### Band gaps of crystals that contain cadmium

For this table I ran Quantum ESPRESSO with PBE on 14 crystals that contain cadmium and took their band gaps from the output. The atomic positions and cells were taken from a prior PBEsol relaxation. Unlike the other columns, the mean atomic mass needs no calculation. The formula determines it.

\begin{tabular}{lrrr}
\hline
crystal & structure & mean atomic mass (u) & band gap (eV) \\
\hline
CdGeSbP & R3m & 84.44 & 0.000 \\
Cd2Co3O5 & I-4m2 & 48.16 & 0.000 \\
Cd3Pd3Sb2 & Pm & 112.50 & 0.000 \\
ScCdSn & P-62m & 92.03 & 0.000 \\
CdNi4Ge & P-6m2 & 69.97 & 0.000 \\
Zn3Cd2HgSe6 & P3m1 & 91.28 & 0.207 \\
ZnCd5Se6 & R3 & 91.77 & 0.695 \\
Cd3TeO6 & P2\_1/c & 56.08 & 0.721 \\
Zn2Cd2SeS3 & P3m1 & 66.34 & 0.775 \\
CdO2 & Pa-3 & 48.14 & 1.374 \\
Li2CdSiO4 & Pmm2 & 27.30 & 1.718 \\
CdSO4 & Cmcm & 34.74 & 3.143 \\
Li2ZnCdF6 & R3 & 30.57 & 3.975 \\
Mg3CdH2F6 & C2/m & 25.11 & 4.982 \\
\hline
\end{tabular}

There is a loose tendency for crystals with a larger band gap to have a lower mean atomic mass. Compare ZnCd5Se6 with Cd2Co3O5. The band gap of ZnCd5Se6 is 0.695 eV, that of Cd2Co3O5 0.000 eV, but the mean atomic mass of ZnCd5Se6, 91.77 u, is higher than that of Cd2Co3O5, 48.16 u. A further case is Zn3Cd2HgSe6 compared with CdNi4Ge. With 0.207 eV against 0.000 eV, Zn3Cd2HgSe6 has a larger band gap, though its mean atomic mass is higher, at 91.28 u for Zn3Cd2HgSe6 and 69.97 u for CdNi4Ge. The band gaps here are from PBE, which usually gives smaller values than measurements.